**Worked example: the band gaps of crystals that contain lead**

The following table gives calculated values for the band gaps of 11 crystals that contain lead. The calculations were carried out in ABINIT with WC. All structures had been relaxed beforehand, using PBE. The mean atomic mass given in the table is not a result of the calculations. It follows directly from the chemical formula.

| crystal | structure | mean atomic mass (u) | band gap (eV) |
|---|---|---|---|
| Ba3Ti2PbO9 | Amm2 | 57 | 1.2 |
| ZrAl2PbO6 | R32 | 45 | 2.2 |
| TaGePbBiO6 | F-43m | 77 | 0.0 |
| BePbAs2 | R3m | 92 | 0.0 |
| PbZrO3 | Amm2 | 69 | 2.6 |
| SnPb3S4 | Cmmm | 109 | 0.0 |
| Li4PbSe2I2 | P4/mmm | 72 | 0.8 |
| SnPbO3 | Amm2 | 75 | 0.7 |
| SrZrHfPbO6 | R3m | 66 | 3.5 |
| ZnPbSeS | Pmm2 | 96 | 0.5 |
| SnPb3Se2S2 | Cmmm | 120 | 0.0 |

Averaged over the 3 crystals that contain zirconium, the band gap comes to 2.8 eV, compared with 0.4 eV for the others. The table suggests an inverse connection between mean atomic mass and band gap. Crystals with a higher mean atomic mass usually show a smaller band gap. Not every crystal fits this picture. For PbZrO3 the mean atomic mass is 69 u, which is higher than the 57 u of Ba3Ti2PbO9, but for Ba3Ti2PbO9 the band gap is 1.2 eV, and that of PbZrO3, 2.6 eV, is larger.